Log entry: longitudinal speed of sound, Young's modulus and density of crystals with the rock-salt structure

The table below lists longitudinal speed of sound, Young's modulus and density for 12 crystals with the rock-salt structure, all calculated with r2SCAN in VASP.

\begin{tabular}{lrrr}
\hline
crystal & longitudinal speed of sound (km/s) & Young's modulus (GPa) & density (g/cm³) \\
\hline
AlP & 7.842 & 143 & 3.003 \\
YN & 7.658 & 308 & 5.824 \\
ScAs & 5.961 & 148 & 4.835 \\
GaP & 5.493 & 103 & 4.993 \\
YAs & 5.355 & 139 & 5.505 \\
LaP & 5.272 & 119 & 5.055 \\
NdS & 5.247 & 109 & 6.084 \\
InP & 4.890 & 106 & 5.839 \\
CrTe & 4.178 & 87 & 6.326 \\
PbO & 3.842 & 107 & 10.428 \\
HgS & 3.280 & 44 & 9.144 \\
HgSe & 3.057 & 51 & 9.770 \\
\hline
\end{tabular}

There is a general tendency for a higher density to come with a lower longitudinal speed of sound. YN and GaP don't fit this. The density of YN is higher (5.824 g/cm³ vs. 4.993 g/cm³), but its longitudinal speed of sound of 7.658 km/s is higher than the 5.493 km/s of GaP. Of all crystals in the table, PbO has the highest density (10.428 g/cm³) and AlP the lowest density (3.003 g/cm³).